Distance to the site's neighbours and change in volume per atom of point defects in crystals that contain carbon

The values below are calculated with MACE-MPA-0 in MACE and cover the distance to the site's neighbours and change in volume per atom of 13 point defects in crystals that contain carbon.

| crystal | crystal structure | defect | mean distance to neighbours (Å) | change in volume (%) |
|---|---|---|---|---|
| ZrHf3C4 | R-3m | Ta-doped, cell of 32 atoms | 2.29 | -0.93 |
| Ti6AlGaC2 | P4/mmm | 4.17% Mg | 2.10 | 0.59 |
| Ti7C3N4 | R3m | 4.76% Zr | 2.23 | 1.61 |
| SiC | zinc blende | N-doped, cell of 54 atoms | 1.94 | -0.36 |
| HfNbCN | R3m | Mo-doped, cell of 28 atoms | 2.26 | -0.76 |
| TiTaNbC3 | P3m1 | Pb-doped, cell of 24 atoms | 2.34 | 2.78 |
| Ti2GaC | P6_3/mmc | 12.5% Si | 2.34 | 2.80 |
| Zr2Hf2CN3 | R-3m | O-doped, cell of 32 atoms | 2.37 | 0.15 |
| ZrTa7C8 | P2/m | 12.5% N | 2.28 | -0.60 |
| Zr3CN2 | C2/m | O-doped, cell of 24 atoms | 2.37 | 0.11 |
| TaNbC2 | P4/mmm | 12.5% Ti | 2.23 | -0.63 |
| Hf2CN | P-3m1 | Zr-doped, cell of 36 atoms | 2.32 | 0.24 |
| Ti3WC4 | R-3m | Hf-doped, cell of 32 atoms | 2.23 | 1.68 |

Across the table, the change in volume per atom does not follow the distance to the site's neighbours in any clear way. The mean distance to the site's neighbours is 2.33 Å among the 4 crystals that contain zirconium and 2.22 Å among the others.